Point defects in crystals that contain hafnium, calculated outward shift of the neighbours and maximum shift of a host atom

The table lists outward shift of the neighbours and maximum shift of a host atom for 10 point defects in crystals that contain hafnium, calculated with SevenNet-0 in SevenNet 0.13.0.

| crystal | crystal structure | defect | mean outward shift of neighbours (Å) | max. shift of a host atom (Å) |
|---|---|---|---|---|
| HfTiSi2O8 | I-4m2 | Ti-on-Si antisite (site 2 of 2), cell of 36 atoms | 0.1 | 0.17 |
| Hf2Si3C5 | P3m1 | Si vacancy (site 3 of 3), cell of 29 atoms | 0.3 | 0.26 |
| Zr3Hf2CN4 | R3m | N vacancy (site 2 of 4), cell of 29 atoms | 0.0 | 0.07 |
| HfTi2Se6 | – | Hf vacancy, sheet, cell of 35 atoms | -0.2 | 0.21 |
| Hf2GeSnO8 | Cmmm | Ge-on-Hf antisite, cell of 24 atoms | -0.1 | 0.14 |
| HfTi3O8 | Cm | O vacancy (site 1 of 8), cell of 35 atoms | 0.2 | 0.37 |
| Hf2VAlO8 | I-4 | O vacancy (next to 1 Al), cell of 23 atoms | 0.7 | 0.71 |
| ZrHf3O8 | I-42m | O vacancy (next to 1 Hf and 1 Zr), cell of 23 atoms | -0.1 | 0.24 |
| ZrHf4N5 | R3m | Hf vacancy (site 3 of 4), cell of 29 atoms | 0.3 | 0.27 |
| ZrHfO4 | Pmmn | O vacancy (site 3 of 4), cell of 47 atoms | 0.2 | 0.37 |

- As maximum shift of a host atom rises, outward shift of the neighbours mostly rises too.
- The Hf vacancy in HfTi2Se6 and the N vacancy in Zr3Hf2CN4 break the pattern. The maximum shift of a host atom of the Hf vacancy in HfTi2Se6 is larger (0.21 Å against 0.07 Å), but its outward shift of the neighbours is smaller (-0.2 Å against 0.0 Å).
- Of all entries, the O vacancy in Hf2VAlO8 has the largest maximum shift of a host atom (0.71 Å) and the N vacancy in Zr3Hf2CN4 the smallest (0.07 Å).